Calculated values: density and mean nearest-neighbour distance of crystals that contain lithium

In the following table, 11 crystals that contain lithium are compared by their density and mean nearest-neighbour distance, as calculated with vdW-DF3-opt2 in Quantum ESPRESSO. The chemical formula fixes the mean atomic mass, so this quantity requires no calculation.

```
crystal               density (g/cm³)  mean atomic mass (u)  mean nearest-neighbour distance (Å)
BaCaLi2Bi2 (P-3m1)                5.9                   102                                 3.05
LiGaSeS (I2_12_12_1)              3.6                    47                                 2.36
LiIO3 (P6_3)                      4.7                    36                                 1.90
LiPd (CsCl type)                  7.3                    57                                 2.56
BaCaLi2As2 (P-3m1)                4.1                    57                                 2.81
Li2ZnSiSe2S2 (C2)                 3.3                    41                                 2.27
Li2Ga2TeSe3 (C2)                  4.4                    65                                 2.47
Li2Ga2TeO3 (C2)                   4.0                    41                                 1.96
Li2Ga2TeS3 (C2)                   3.6                    47                                 2.37
BaCaLi2Sb2 (P-3m1)                4.4                    72                                 2.99
Li2CdSnS4 (I-42m)                 3.5                    47                                 2.42
```

As a rule, though with some exceptions, the mean atomic mass is higher for crystals whose mean nearest-neighbour distance is larger. Against this tendency, the mean atomic mass of BaCaLi2As2 is lower than that of Li2Ga2TeSe3, 57 u as opposed to 65 u, even though BaCaLi2As2 has the larger mean nearest-neighbour distance of the two (2.81 Å as opposed to 2.47 Å). In the series BaCaLi2As2 2.81 Å, BaCaLi2Sb2 2.99 Å, BaCaLi2Bi2 3.05 Å, where one element is replaced by the next one down in the same group, the mean nearest-neighbour distance rises at each step.